# The density and lattice parameter a of crystals of space group Fdd2 that contain sulfur as calculated

I used UPET with PET-MAD-S 1.6 to calculate the density and lattice parameter a of 6 crystals of space group Fdd2 that contain sulfur. The table collects the results. Unlike the other columns, the mean atomic mass comes from the formula, not from the calculations.

```
crystal  density (g/cm³)   a (Å)  mean atomic mass (u)
In2TeS               5.5  10.206                    97
NaBiS2               5.1   8.099                    74
Ag2S3                4.4  12.275                    62
HfP2S6               2.9   8.044                    48
ZrP2S6               2.3   7.994                    38
TiP2S6               2.1   7.992                    34
```

In this table the largest lattice parameter a belongs to Ag2S3, with 12.275 Å, and the smallest lattice parameter a to TiP2S6, with 7.992 Å. Crystals with a larger lattice parameter a mostly have a higher density as well. The tendency does not hold for Ag2S3 and In2TeS. The lattice parameter a of Ag2S3 is larger (12.275 Å against 10.206 Å), but its density (4.4 g/cm³) is lower than that of In2TeS (5.5 g/cm³). One element changes down its group in TiP2S6 7.992 Å, ZrP2S6 7.994 Å, HfP2S6 8.044 Å, and each time the lattice parameter a goes up.